Calculated density and volume per atom for crystals that contain silver

I ran PET-OMat-S calculations in UPET 0.3.1 for 9 crystals that contain silver and collected their density and volume per atom in the table below. The column with the mean atomic mass comes from the formula alone.

| crystal | structure | density (g/cm³) | mean atomic mass (u) | volume per atom (Å³) |
|---|---|---|---|---|
| InAg2Au | P3m1 | 11.16 | 131.9 | 19.6 |
| NiAgRu2 | R-3m | 10.92 | 92.2 | 14.0 |
| In2Cu3Ag3 | Pmm2 | 9.26 | 93.0 | 16.7 |
| EuAg5 | P6/mmm | 8.75 | 115.2 | 21.9 |
| YAgO3 | P6_3cm | 5.79 | 49.0 | 14.0 |
| LiLaAg | P-6m2 | 5.66 | 84.6 | 24.8 |
| Ag2SiTe3 | Cmc2_1 | 5.54 | 104.4 | 31.3 |
| In2CuAgSe4 | I-4 | 5.49 | 89.6 | 27.1 |
| NaAgCl2 | R-3m | 3.71 | 50.4 | 22.6 |

Crystals with a larger volume per atom tend to have a lower density, though not in every case. Not every crystal fits. Compared with YAgO3, InAg2Au has a larger volume per atom (19.6 Å³ versus 14.0 Å³) but a higher density (11.16 g/cm³ versus 5.79 g/cm³). I attribute the higher density of InAg2Au to mean atomic mass alone. At 131.9 u against 49.0 u for YAgO3, the heavier atoms more than offset the larger volume per atom. A further counterexample is Ag2SiTe3 compared with NaAgCl2. The volume per atom of Ag2SiTe3 is larger (31.3 Å³ vs. 22.6 Å³), while its density of 5.54 g/cm³ is higher than the 3.71 g/cm³ I computed for NaAgCl2. The higher density of Ag2SiTe3 comes from its heavier atoms. Its mean atomic mass is 104.4 u, compared with 50.4 u for NaAgCl2, and that outweighs its larger volume per atom.